This table holds calculated minimum direct gaps for 10 crystals that contain silicon. The calculations used GLLB-SC and were run in GPAW. The crystal structures were relaxed beforehand with PBE. The mean atomic mass is not a calculated result. It follows from the formula.

```
crystal	structure	mean atomic mass (u)	minimum direct gap (eV)
SiGe2PbTe5	Cm	113.2	0.5
Si7Ge9	P3m1	53.1	0.6
Si2Ge	C2/m	42.9	0.7
Si7Ge	P-43m	33.7	0.8
Si3Ge	P3m1	39.2	0.9
Si3Ge2	C2/m	45.9	1.2
Si9Pb	I-4	46.0	1.4
SiGe5N8	F-43m	35.9	3.6
Si5GeN8	I-4	23.2	5.7
TiSi3O8	P3	21.7	6.8
```

TiSi3O8 and SiGe2PbTe5 mark the two ends of the minimum direct gap range. The value is 6.8 eV for TiSi3O8 and 0.5 eV for SiGe2PbTe5. Where the mean atomic mass is higher, the minimum direct gap is mostly smaller. The tendency does not hold for Si9Pb and Si7Ge. Here Si9Pb has the higher mean atomic mass, 46.0 u against 33.7 u, but a larger minimum direct gap, 1.4 eV against 0.8 eV.